Here are 11 films with (010) faces, and for each one we've got the band gap and surface energy, computed with r2SCAN using GPAW.

| crystal | crystal structure | film | band gap (eV) | surface energy (J/m²) |
|---|---|---|---|---|
| TiPtGe2(010) | Pmc2_1 | 6.4 Å | 0.000 | 1.41 |
| HfPtSi(010) | Pnma | 3.9 Å | 0.000 | 2.15 |
| PdGe(010) | Pnma | 7.0 Å | 0.000 | 1.22 |
| Cu5Pt(010) | Cmmm | 21.5 Å | 0.000 | 1.79 |
| MgZn2Se3(010) | Imm2 | 12.2 Å | 2.559 | 0.42 |
| TiSiGe(010) | Fdd2 | 8.6 Å | 0.000 | 1.84 |
| CoPtSi2(010) | Pmc2_1 | 11.8 Å | 0.000 | 2.18 |
| NaNO2(010) | Imm2 | 13.6 Å | 2.270 | 0.44 |
| Nb2As3P(010) | Cm | 8.3 Å | 0.000 | 1.71 |
| AlIn2Sb3(010) | Imm2 | 6.8 Å | 0.482 | 0.51 |
| TiTaAl3Co(010) | Amm2 | 3.7 Å | 0.000 | 2.03 |

The range of surface energy runs from 0.42 J/m² for MgZn2Se3(010) up to 2.18 J/m² for CoPtSi2(010). Band gap and surface energy mostly pull in opposite directions in this table. The 3 crystals that contain silicon have a mean surface energy of 2.06 J/m², the rest 1.19 J/m².